# Density of states near the Fermi level and defect formation energy of point defects in crystals that contain carbon

This table covers 11 point defects in crystals that contain carbon. The columns give density of states near the Fermi level and defect formation energy, calculated with r2SCAN using VASP.

| crystal | crystal structure | defect | DOS within 0.4 eV of the Fermi level (states/eV per atom) | defect formation energy (eV) |
|---|---|---|---|---|
| Hf3GaC | Cmcm | Hf-on-Ga antisite, cell of 30 atoms | 0.50 | 2.8 |
| Ti4Al2WC3 | R3m | W-on-Al antisite (next to 6 Al and 6 Ti), cell of 40 atoms | 0.41 | 2.3 |
| WSiC2 | P3m1 | W vacancy (site 2 of 3), cell of 47 atoms | 0.33 | 2.4 |
| TiTaNb2C4 | P4mm | C vacancy (next to 5 Nb and 1 Ti), cell of 31 atoms | 0.32 | 0.7 |
| Nb2Si3C5 | P3m1 | C vacancy (site 1 of 5), cell of 39 atoms | 0.31 | 2.4 |
| TaNbC2 | P-6 | Ta vacancy (site 2 of 3), cell of 35 atoms | 0.30 | 6.6 |
| MoC | WC type | Mo vacancy, cell of 35 atoms | 0.28 | 6.0 |
| GeC | Imm2 | C vacancy (site 1 of 3), cell of 29 atoms | 0.23 | 0.9 |
| Si3GeC2 | Cmc2_1 | Li interstitial, cell of 25 atoms | 0.17 | 1.5 |
| Si3GeSn2C4 | R3m | Kr interstitial, cell of 31 atoms | 0.11 | 6.8 |
| Si5C3 | P3m1 | C vacancy (site 2 of 3), cell of 31 atoms | 0.09 | -0.9 |

The density of states near the Fermi level and the defect formation energy show no clear relation in this table.

The defects are neutral. Their energies are for atoms exchanged with the pure elements.